For 10 crystals that contain aluminium, we collect here the density, formation energy and volume per atom as obtained from r2SCAN calculations carried out in the unnamed code. The mean atomic mass is not a result of the calculations but follows directly from the chemical formula.

```
crystal,structure,density (g/cm³),formation energy (eV/atom),mean atomic mass (u),volume per atom (Å³)
AlHg2,I4/mmm,11.09,0.211,142.7,21.375
Al3Ag5,Cmmm,7.89,-0.025,77.5,16.309
Al2Ga2CoAu,R-3m,7.48,-0.276,74.9,16.621
NbAl2Ni,I-4m2,5.86,-0.276,51.4,14.561
Al2Ga6In4Sb9As3,Cm,5.32,-0.276,93.8,29.295
CeAl3,Cu3Au type,4.55,-0.349,55.3,20.169
Al5Ru,I4/mcm,3.95,-0.351,39.3,16.524
Al2Pd9Ge,P4/mmm,10.27,-0.524,90.4,14.605
Ti3Al3C5,P6_3/mmc,4.04,-0.653,25.9,10.638
ScZnAlO4,Imma,4.49,-2.993,28.8,10.633
```

At one end of the range stands AlHg2, with a density of 11.09 g/cm³, and at the other Al5Ru, with 3.95 g/cm³. Crystals with a higher density tend to have a higher mean atomic mass as well. Among the departures from this tendency is Al3Ag5. Its density of 7.89 g/cm³ exceeds the 5.32 g/cm³ of Al2Ga6In4Sb9As3, whereas its mean atomic mass (77.5 u) is lower than the 93.8 u found for Al2Ga6In4Sb9As3. Comparing Al2Ga6In4Sb9As3 with Al3Ag5, the heavier atoms of Al2Ga6In4Sb9As3 would by themselves raise its density. Its volume per atom of 29.295 Å³, however, exceeds the 16.309 Å³ of Al3Ag5, and since density is the ratio of mass to volume, Al2Ga6In4Sb9As3 ends up the less dense.